# Crystals that contain carbon: densities of states near the Fermi level

For 12 crystals that contain carbon, the densities of states near the Fermi level below were calculated with PBEsol in Elk. Before these calculations, the crystal structures were relaxed with PBE. Only the mean atomic mass is taken from the formula. The calculations do not supply it.

\begin{tabular}{lrr}
\hline
crystal & DOS within 0.2 eV of the Fermi level (states/eV per atom) & mean atomic mass (u) \\
\hline
Ta2Nb2TeC2S (Pmm2) & 0.38 & 91.42 \\
ZrNbC2 (P4/mmm) & 0.32 & 52.04 \\
MnBC (P-6m2) & 0.32 & 25.92 \\
WSiC2 (P6\_3mc) & 0.36 & 58.99 \\
WC (WC type) & 0.15 & 97.93 \\
HfC (P6\_3/mmc) & 0.09 & 95.25 \\
ZrTaC (P3m1) & 1.01 & 94.73 \\
TiC (rock salt) & 0.15 & 29.94 \\
OsBC (P-6m2) & 0.64 & 71.02 \\
TiC (WC type) & 0.21 & 29.94 \\
HfC (rock salt) & 0.15 & 95.25 \\
TaC (zinc blende) & 0.37 & 96.48 \\
\hline
\end{tabular}

The highest density of states near the Fermi level belongs to ZrTaC, at 1.01 states/eV per atom, and the lowest density of states near the Fermi level to HfC (P6_3/mmc), at 0.09 states/eV per atom. Here the density of states near the Fermi level does not follow the mean atomic mass in any clear pattern. The mean density of states near the Fermi level is 0.59 states/eV per atom among the 3 crystals that contain tantalum and 0.27 states/eV per atom among the rest.